Below are the ionisation energy, electron affinity and band gap of 8 films with (110) faces. They were calculated with r2SCAN. The program was the unnamed code.

```
crystal        crystal structure                     film  ionisation energy (eV)  electron affinity (eV)  band gap (eV)
ZrO2(110)                 P2_1/c                    3.6 Å                    6.71                   2.419          4.290
TiO2(110)                   Pbcn                    7.0 Å                    7.83                   4.533          3.294
Ba2YNbO6(110)              Fm-3m                    6.0 Å                    5.19                   2.430          2.761
MgZnTe2(110)               I-42d                   20.0 Å                    5.75                   3.188          2.565
C(110)                   diamond         13.8 Å, H-capped                    3.00                   0.593          2.405
Ge(110)                  diamond          6.1 Å, H-capped                    4.69                   3.178          1.513
InSb(110)                      –  12 Å, Sb at the surface                    4.84                   3.978          0.857
ZnCdO2(110)               P4/mmm                    9.2 Å                    4.68                   4.383          0.297
```

No crystal in the table has an ionisation energy above that of TiO2(110), which is 7.83 eV. None has an ionisation energy below that of C(110), which is 3.00 eV. As a rule, a larger band gap goes with a higher ionisation energy in this table. Compare C(110) with InSb(110). The band gap is larger for C(110) (2.405 eV against 0.857 eV). The ionisation energy is lower for C(110) (3.00 eV against 4.84 eV). This runs against the tendency.